Data on crystals that contain nickel: transverse speed of sound and bulk modulus

The table lists the transverse speed of sound and bulk modulus of 9 crystals that contain nickel, calculated with EAM in LAMMPS 22 Jul 2025.

```
crystal             transverse speed of sound (km/s)  bulk modulus (GPa)
Ni2AgAu (P2/m)                                  1.75               140.8
NiAg3 (P4/mmm)                                  1.90               110.8
Fe3CoNi5Pt3 (Pmm2)                              2.05               188.2
Fe2Ni3Pd2Pt (Pmm2)                              2.13               164.7
FeNi4Pd2Pt (P4mm)                               2.20               173.8
FeCoNiCu (Pmm2)                                 2.53               139.7
Co2Ni5Pt (I4/mmm)                               2.56               195.1
Co4Ni8PdPt (P2/m)                               2.56               177.2
NiCu3 (Cu3Au type)                              2.62               132.6
```

Co2Ni5Pt has the highest bulk modulus, 195.1 GPa, while NiAg3 has the lowest, 110.8 GPa. Within this table, the bulk modulus does not follow the transverse speed of sound in any clear way. Splitting the table gives a mean bulk modulus of 179.8 GPa for the 5 crystals that contain platinum and 131.0 GPa for all others. FeCoNiCu and Co4Ni8PdPt have nearly the same transverse speed of sound, 2.53 km/s and 2.56 km/s, but clearly different bulk moduli, 139.7 GPa and 177.2 GPa.